Table of density, formation energy and elastic constant C11 for crystals that contain arsenic

Calculations with PBEsol, performed in the unnamed plane-wave code, provide the density, formation energy and elastic constant C11 of the 10 crystals that contain arsenic tabulated below.

\begin{tabular}{lrrrr}
\hline
crystal & structure & density (g/cm³) & formation energy (eV/atom) & C11 (GPa) \\
\hline
Sn2As2O7 & Fd-3m & 6.20 & -1.17 & 309.43 \\
YSc2InAs4 & I4/mmm & 5.64 & -1.00 & 179.90 \\
HfTiAsC & P3m1 & 9.04 & -0.79 & 213.41 \\
GaAl3As4 & P3m1 & 4.10 & -0.40 & 129.31 \\
Al4SbAs3 & P-43m & 3.88 & -0.33 & 99.47 \\
Ga2InAs3 & I-4m2 & 5.42 & -0.26 & 115.94 \\
Ga6AsPN4 & P3m1 & 5.62 & -0.25 & 213.98 \\
Ga4In3As7 & R3m & 5.44 & -0.23 & 109.29 \\
ZrZn4Sb2As2 & P4/mmm & 6.32 & -0.11 & 114.14 \\
Sn3As4 & P6\_3/m & 4.92 & 0.18 & 41.81 \\
\hline
\end{tabular}

The data suggest an inverse link between formation energy and elastic constant C11, in the sense that a lower elastic constant C11 is mostly found together with a higher formation energy. A counterexample is provided by Ga6AsPN4 and GaAl3As4. The former has the higher formation energy, −0.25 eV/atom as opposed to −0.40 eV/atom, but the higher elastic constant C11, 213.98 GPa as opposed to 129.31 GPa. Of all crystals listed, Sn2As2O7 shows the highest elastic constant C11 (309.43 GPa). At the other end of the range stands Sn3As4, with 41.81 GPa.